Each of the 18 lithium interstitials in crystals that contain oxygen in the table was calculated with PBE using VASP 6.6.1, and the columns give their maximum shift of a host atom, maximum gap near the Fermi level and defect formation energy.

```
crystal     crystal structure                                                                      defect  max. shift of a host atom (Å)  max. gap near the Fermi level (eV)  defect formation energy (eV)
BaNb2V2O11               R-3m                                           Li interstitial, cell of 33 atoms                           0.10                               2.040                         −0.85
TaNbO5                     Pm                                           Li interstitial, cell of 29 atoms                           0.12                               1.883                         −1.73
HfSnO4                   Cmmm                                           Li interstitial, cell of 25 atoms                           0.13                               2.284                         −0.23
ZnO               zinc blende                                           Li interstitial, cell of 33 atoms                           0.15                               0.605                         −0.51
HfGeO4                   Cmmm                                           Li interstitial, cell of 25 atoms                           0.18                               1.714                         −0.53
Zr2HfTiO8                  Pm                                           Li interstitial, cell of 25 atoms                           0.22                               3.260                          0.43
WO3                   P-42_1m                                           Li interstitial, cell of 33 atoms                           0.22                               0.832                         −2.37
YTaO4                    P2/c                                           Li interstitial, cell of 25 atoms                           0.24                               4.155                          0.97
GeSn3O8                  P2/m                                           Li interstitial, cell of 25 atoms                           0.26                               0.641                         −1.24
Li2CuO2                  Immm                                           Li interstitial, cell of 26 atoms                           0.26                               0.629                         −0.29
MgCdSn2O6                  R3                                           Li interstitial, cell of 41 atoms                           0.29                               1.588                         −0.58
AlGa2InO6                  R3                                           Li interstitial, cell of 41 atoms                           0.30                               2.378                          0.43
LiNbO2               P6_3/mmc   Li interstitial, +1% biaxial strain in the (0001) plane, cell of 33 atoms                           0.32                               1.595                          2.62
BaSrHf2O6              P4/mmm                                           Li interstitial, cell of 31 atoms                           0.39                               3.603                          2.53
Cu2O                     Cmme  Li interstitial, +2.4% biaxial strain in the (110) plane, cell of 25 atoms                           0.40                               0.413                          0.09
SrTiO3                   P4mm                                           Li interstitial, cell of 41 atoms                           0.42                               1.959                          0.80
LaCrO3                   R-3c                                           Li interstitial, cell of 31 atoms                           0.49                               1.330                          2.51
LiO                  P6_3/mmc                                           Li interstitial, cell of 33 atoms                           0.98                               1.176                          2.40
```

The defect formation energy ranges from −2.37 eV for the Li interstitial in WO3 to 2.62 eV for the Li interstitial in LiNbO2. The maximum shift of a host atom and the defect formation energy go roughly hand in hand: a larger maximum shift of a host atom usually comes with a higher defect formation energy. The Li interstitial in GeSn3O8 and the Li interstitial in HfSnO4 show that the rule can fail. The maximum shift of a host atom is larger for the Li interstitial in GeSn3O8 (0.26 Å) than for the Li interstitial in HfSnO4 (0.13 Å), whereas the defect formation energy is lower for the Li interstitial in GeSn3O8 (−1.24 eV) than for the Li interstitial in HfSnO4 (−0.23 eV). One more exception involves the Li interstitial in MgCdSn2O6 and the Li interstitial in Zr2HfTiO8. If we compare the two, the maximum shift of a host atom of the Li interstitial in MgCdSn2O6 is larger, 0.29 Å against 0.22 Å. Its defect formation energy, however, is lower: −0.58 eV for the Li interstitial in MgCdSn2O6 and 0.43 eV for the Li interstitial in Zr2HfTiO8. If we separate the 3 crystals that contain lithium from the others, their mean defect formation energy is 1.58 eV against −0.02 eV. Each defect is neutral, and its energy is given for atoms exchanged with the pure elements.